Tabulated band gap, electron affinity and ionisation energy of films that contain selenium

For 9 films that contain selenium, the band gap, electron affinity and ionisation energy were calculated with HSE06@PBE in GPAW. The values are collected in the following table. The crystal structures used in these calculations had previously been relaxed with PBE.

```json
[
  {"crystal": "SnPbTeSe(11-20)", "crystal structure": "R3m", "film": "6.7 Å", "band gap (eV)": 0.83, "electron affinity (eV)": 3.88, "ionisation energy (eV)": 4.72},
  {"crystal": "Hg3TeSe2(110)", "crystal structure": "–", "film": "7 Å, Se at the surface", "band gap (eV)": 0.98, "electron affinity (eV)": 4.82, "ionisation energy (eV)": 5.80},
  {"crystal": "Mg2Zn3SnSe3S3(10-10)", "crystal structure": "P31m", "film": "18.1 Å", "band gap (eV)": 1.93, "electron affinity (eV)": 3.27, "ionisation energy (eV)": 5.20},
  {"crystal": "Cd7Se2S5(110)", "crystal structure": "–", "film": "15 Å, Se at the surface", "band gap (eV)": 2.01, "electron affinity (eV)": 4.34, "ionisation energy (eV)": 6.35},
  {"crystal": "CdPbSeS(11-20)", "crystal structure": "R3m", "film": "6.2 Å", "band gap (eV)": 2.74, "electron affinity (eV)": 2.97, "ionisation energy (eV)": 5.70},
  {"crystal": "MgCd2SeS2(11-20)", "crystal structure": "P3m1", "film": "6.3 Å", "band gap (eV)": 2.90, "electron affinity (eV)": 3.73, "ionisation energy (eV)": 6.63},
  {"crystal": "Mg6Te2SeS3(10-10)", "crystal structure": "P31m", "film": "12.8 Å", "band gap (eV)": 3.33, "electron affinity (eV)": 3.15, "ionisation energy (eV)": 6.48},
  {"crystal": "LaSeBr(010)", "crystal structure": "Pnma", "film": "9.0 Å", "band gap (eV)": 3.38, "electron affinity (eV)": 3.49, "ionisation energy (eV)": 6.87},
  {"crystal": "Si2SeO3(001)", "crystal structure": "–", "film": "7 Å, Se at the surface", "band gap (eV)": 3.54, "electron affinity (eV)": 3.64, "ionisation energy (eV)": 7.18}
]
```

A crystal with a larger band gap usually also has a higher ionisation energy, with some exceptions. Mg2Zn3SnSe3S3(10-10) and Hg3TeSe2(110) run against this tendency. Mg2Zn3SnSe3S3(10-10) has the larger band gap of the two (1.93 eV and 0.98 eV), while its ionisation energy is lower (5.20 eV and 5.80 eV). Of all entries, Si2SeO3(001) shows the highest ionisation energy and SnPbTeSe(11-20) the lowest, with values of 7.18 eV and 4.72 eV.